Calculated lattice parameter a, effective electron mass, effective hole mass and Poisson's ratio for crystals of space group Cmmm that contain oxygen

For 8 crystals of space group Cmmm that contain oxygen I have put together the lattice parameter a, effective electron mass, effective hole mass and Poisson's ratio below. None of these numbers are measured. They come from r2SCAN calculations run in VASP.

```
crystal    a (Å)  electron mass (mₑ)  hole mass (mₑ)  Poisson's ratio
TiSiO4     6.222               0.918             1.7            0.252
ScNbO4     6.665               0.871             2.0            0.297
ZrGeO4     6.539               0.398             1.7            0.287
Si3SnO8    6.020               0.373             1.4            0.240
SiGeO4     6.047               0.365             1.3            0.234
Si2GeSnO8  6.128               0.325             1.3            0.253
SnSiO4     6.249               0.298             1.4            0.271
GeSnO4     6.443               0.220             1.4            0.280
```

There is a tendency for a higher Poisson's ratio to go with a larger lattice parameter a. It is a tendency, not a strict rule. Compare Si3SnO8 with SiGeO4: the Poisson's ratio is 0.240 for Si3SnO8 and 0.234 for SiGeO4, so Si3SnO8 has the higher Poisson's ratio. Even so, its lattice parameter a of 6.020 Å is smaller than the 6.047 Å of SiGeO4. The 5 crystals that contain silicon have a mean Poisson's ratio of 0.250, the others one of 0.288.